**Crystals that contain oxygen: effective hole mass, effective electron mass and band gap**

For 11 crystals that contain oxygen, the effective hole mass, effective electron mass and band gap were computed at the PBEsol level in FLEUR MaX-R8.1 and are listed here. Structure relaxation had been done in advance, with r2SCAN. We did not compute the mean atomic mass. It was obtained from the chemical formula. As a rule, PBEsol band gaps are smaller than measured ones.

```
crystal    structure  hole mass (mₑ)  electron mass (mₑ)  band gap (eV)  mean atomic mass (u)
LiScO2      P6_3/mmc            1.12                0.56           3.75                  21.0
Mg4SeO3        Pm-3m            0.62                0.26           3.16                  28.0
VGaO4           Cmmm            1.74                0.72           0.41                  30.8
Mg2ZnCdO4       P3m1            0.94                0.24           0.79                  36.3
LiInO2      I4_1/amd            0.99                0.29           1.90                  38.4
Zn2AlInO5   P6_3/mmc            1.28                0.25           1.60                  39.2
ZnO         P4_2/mnm            0.38                0.15           0.72                  40.7
Cu2O           Pn-3m            0.36                0.94           0.50                  47.7
HfCdMoO6        P312            1.17                1.26           2.11                  53.6
YInCd2O5    P6_3/mmc            1.77                0.21           0.97                  56.5
Ta2ZnO6     P4_2/mnm            1.85                0.90           2.84                  58.1
```

Of the crystals in the table, HfCdMoO6 had the largest effective electron mass (1.26 mₑ) and ZnO the smallest effective electron mass (0.15 mₑ). Across the table, the effective electron mass gave no clear indication of the band gap.